For 7 crystals with the rock-salt structure, the maximum atomic spin moment, Fermi velocity and lattice parameter a were calculated with PBE, using the unnamed code, and the results are collected in the following table.

| crystal | max. spin moment of an atom (μB) | mean Fermi velocity (×10⁵ m/s) | a (Å) |
|---|---|---|---|
| CoH | 1.191 | 3.5 | 3.702 |
| FeSi | 1.412 | 2.6 | 4.714 |
| FeN | 1.973 | 3.0 | 4.061 |
| CrN | 2.107 | 2.1 | 4.144 |
| NdS | 3.362 | 1.3 | 5.783 |
| NdSe | 3.433 | 1.1 | 6.031 |
| NdTe | 3.514 | 1.0 | 6.446 |

As a rule, though with some exceptions, the crystals with a larger maximum atomic spin moment are those with a lower Fermi velocity. FeN departs from this tendency. Its maximum atomic spin moment is larger than that of FeSi (1.973 μB against 1.412 μB), yet its Fermi velocity is higher (3.0 ×10⁵ m/s against 2.6 ×10⁵ m/s). The 3 crystals that contain neodymium have a mean Fermi velocity of 1.1 ×10⁵ m/s, compared with 2.8 ×10⁵ m/s for the remainder. At the extremes of the table are CoH, whose Fermi velocity of 3.5 ×10⁵ m/s is the highest Fermi velocity listed, and NdTe, whose Fermi velocity of 1.0 ×10⁵ m/s is the lowest Fermi velocity. In the series NdS 1.3 ×10⁵ m/s, NdSe 1.1 ×10⁵ m/s, NdTe 1.0 ×10⁵ m/s, a single element is replaced by the next one down its group, and the Fermi velocity falls at each step.